**Crystals that contain nitrogen: bulk modulus and maximum zone-centre phonon frequency without LO shift from calculation**

The table below lists the bulk modulus and maximum zone-centre phonon frequency without LO shift of 11 crystals that contain nitrogen, all calculated with PET-MAD-S 1.6 in UPET 0.3.1.

```
crystal            bulk modulus (GPa)  max. phonon at Γ, no LO shift (cm⁻¹)
B4PN3 (P-43m)                   271.4                                1163.4
KBeN (Cmce)                      60.3                                 927.8
Sn2BrNF4 (Pmmm)                  72.7                                 808.9
Nb4CN3 (Pmm2)                   267.6                                 710.3
TaNbCN (Imm2)                   258.9                                 675.2
HfZnN2 (R-3m)                   207.6                                 640.9
Sc3In2N5 (I4/mmm)               190.5                                 630.6
Lu3InN4 (C2/m)                  166.3                                 587.3
Y2InN3 (I4/mmm)                 156.8                                 568.5
NbMo3N4 (P-3m1)                 296.6                                 561.1
Zr4Hf3N7 (Immm)                 214.4                                 504.2
```

At the top stands B4PN3, whose maximum zone-centre phonon frequency without LO shift of 1163.4 cm⁻¹ is the highest in the table. At the other end lies Zr4Hf3N7, at 504.2 cm⁻¹. Knowing the maximum zone-centre phonon frequency without LO shift of a crystal here says little about its bulk modulus.